**Computed maximum shift of a host atom, defect formation energy and outward shift of the neighbours of point defects in crystals that contain phosphorus**

For 12 point defects in crystals that contain phosphorus, the maximum shift of a host atom, defect formation energy and outward shift of the neighbours were calculated with MACE-MPA-0 in MACE 0.3.16. The results are given below.

```
crystal	crystal structure	defect	max. shift of a host atom (Å)	defect formation energy (eV)	mean outward shift of neighbours (Å)
AlBP2	R3m	B vacancy, cell of 27 atoms	1.721	0.0	-0.31
AlIn2AsP2	P-3m1	As vacancy, cell of 23 atoms	0.085	0.1	0.07
AsP	–	P vacancy (site 2 of 3), sheet, cell of 35 atoms	1.710	1.0	-0.43
Al2Ga2Sb2AsP	Pm	Al-on-Sb antisite (site 2 of 2), cell of 32 atoms	0.133	1.2	-0.10
Sr3P4	Fdd2	P vacancy (7-fold site), cell of 27 atoms	0.239	1.3	-0.15
Ga2InSbP2	P3m1	P vacancy (next to 4 Ga), cell of 23 atoms	0.500	2.2	-0.35
Ga2In2As3P	R3m	Ga vacancy (next to 3 As and 1 P), cell of 31 atoms	0.221	2.5	-0.21
Ga2AsP	P-4m2	Ga vacancy, cell of 31 atoms	0.369	2.5	-0.22
Ga6AsP5	P3m1	P vacancy (site 3 of 5), cell of 47 atoms	0.591	2.7	-0.37
TaNbP2	Cm	P-on-Ta antisite (site 1 of 3), cell of 36 atoms	0.079	3.0	-0.01
Al4SbAs2P	R3m	As vacancy (site 1 of 2), cell of 31 atoms	0.447	3.3	-0.40
LiFeP	P4/nmm	P vacancy, cell of 23 atoms	0.073	3.6	-0.04
```

The maximum shift of a host atom mostly decreases as the outward shift of the neighbours increases, with some exceptions. The B vacancy in AlBP2 is an exception to this: its outward shift of the neighbours is larger than that of the As vacancy in Al4SbAs2P (-0.31 Å against -0.40 Å), yet its maximum shift of a host atom is larger (1.721 Å against 0.447 Å). At 0.07 Å, the outward shift of the neighbours of the As vacancy in AlIn2AsP2 is the largest in the set. The outward shift of the neighbours of the P vacancy in AsP, -0.43 Å, is the smallest.

Defect energies are given for neutral defects, with atoms exchanged with the pure elements.